# Calculated distance to the site's neighbours, maximum gap near the Fermi level and change in volume per atom of point defects in crystals that contain carbon

This table holds calculated values of the distance to the site's neighbours, maximum gap near the Fermi level and change in volume per atom for 10 point defects in crystals that contain carbon, obtained with PBEsol in Quantum ESPRESSO.

```
crystal  crystal structure                                             defect  mean distance to neighbours (Å)  max. gap near the Fermi level (eV)  change in volume (%)
Si6SnC7                R3m                                           16.7% Ga                           2.0149                                 0.3                   2.5
VAlC2               P6_3mc                         Si-doped, cell of 32 atoms                           1.8891                                 0.5                  −1.2
Na2PdC2              P-3m1  16.7% B, −1.2% biaxial strain in the (0001) plane                           1.4054                                 0.5                   1.0
BeSiCO                Pmm2                          N-doped, cell of 32 atoms                           1.7588                                 0.7                  −0.7
Mg2C3                 Pnnm                                            16.7% O                           1.9954                                 0.8                   1.2
SiC                 P6_3mc                          P-doped, cell of 32 atoms                           2.1662                                 1.0                   3.8
TiSiC2                P3m1                         As-doped, cell of 48 atoms                           2.3445                                 1.0                   2.9
CuCSN               P6_3mc                         Cd-doped, cell of 32 atoms                           2.2200                                 1.1                   5.0
C                  diamond                         Si-doped, cell of 54 atoms                           1.7257                                 3.7                   3.0
SiCO4               C222_1                          B-doped, cell of 24 atoms                           1.4548                                 6.3                   3.3
```

Where the maximum gap near the Fermi level is larger, the change in volume per atom is mostly larger too. An exception is N-doped BeSiCO: its maximum gap near the Fermi level of 0.7 eV is larger than that of Si6SnC7 with 16.7% Ga (0.3 eV), while its change in volume per atom of −0.7 % is smaller than that of Si6SnC7 with 16.7% Ga (2.5 %). Cd-doped CuCSN has the largest change in volume per atom in the table, 5.0 %, and Si-doped VAlC2 has the smallest, −1.2 %.